The table below lists the formation energy and band gap of 9 crystals of space group R3c that contain selenium, as calculated with PBE in VASP. Unlike the other columns, the mean atomic mass is obtained from the formula alone and not from the calculations. Band gaps from PBE usually underestimate the measured values.

```
crystal   mean atomic mass (u)  formation energy (eV/atom)  band gap (eV)
LiNbSe3                   67.4                       -0.76           0.38
TiCrSe3                   67.4                       -0.78           0.00
K3SbSe4                   69.4                       -0.86           1.42
YAlSe3                    70.6                       -1.26           1.48
MnGeSe3                   72.9                       -0.25           0.00
AlInSe3                   75.7                       -0.60           0.00
LaAlSe3                   80.6                       -1.27           2.24
GaInSe3                   84.3                       -0.42           0.00
Ag3BiSe3                 109.9                       -0.16           0.63
```

A mean band gap of 1.24 eV is found for the 3 entries that contain aluminium, compared with 0.40 eV for the rest of the table. For most pairs of crystals in the table, the one with the larger band gap has the lower formation energy. Ag3BiSe3 and TiCrSe3 illustrate that the relation is not strict: Ag3BiSe3 has the larger band gap of the two (0.63 eV against 0.00 eV), yet the higher formation energy (-0.16 eV/atom against -0.78 eV/atom).